Calculations with revPBE in SIESTA 5.4.2 gave the mean nearest-neighbour distance and density of 8 crystals that contain germanium, which the table reports. Unlike the other columns, the mean atomic mass comes directly from the formula.

```
crystal             mean nearest-neighbour distance (Å)  density (g/cm³)  mean atomic mass (u)
HfTiSi2Ge2 (F222)                                  2.67             7.16                  71.3
Co3PdSi3Ge (Pm)                                    2.33             6.93                  55.0
CdSi2GeO7 (C2)                                     1.73             4.63                  32.1
TaGe (zinc blende)                                 2.55             8.27                 126.8
Ni2PtRuSi2Ge2 (P1)                                 2.40             8.75                  76.9
Co2Pt2Si3Ge (Pm)                                   2.39             9.73                  83.1
Si2GeC (P3m1)                                      2.08             3.67                  35.2
Ca2CdGe (Fmmm)                                     3.24             4.12                  66.3
```

Co2Pt2Si3Ge shows the highest density in the table, 9.73 g/cm³. The lowest density, 3.67 g/cm³, belongs to Si2GeC. The mean atomic mass and the density tend to rise together: where the mean atomic mass is higher, the density is mostly higher as well. The tendency does not hold for TaGe compared with Ni2PtRuSi2Ge2. Although the mean atomic mass of TaGe is higher, at 126.8 u against 76.9 u, its density of 8.27 g/cm³ is lower than the 8.75 g/cm³ of Ni2PtRuSi2Ge2. TaGe has the heavier atoms, yet it is less dense than Ni2PtRuSi2Ge2. Its atoms take up more room, 25.46 Å³ per atom against 14.60 Å³. Since density is mean atomic mass divided by volume per atom, this accounts for the difference.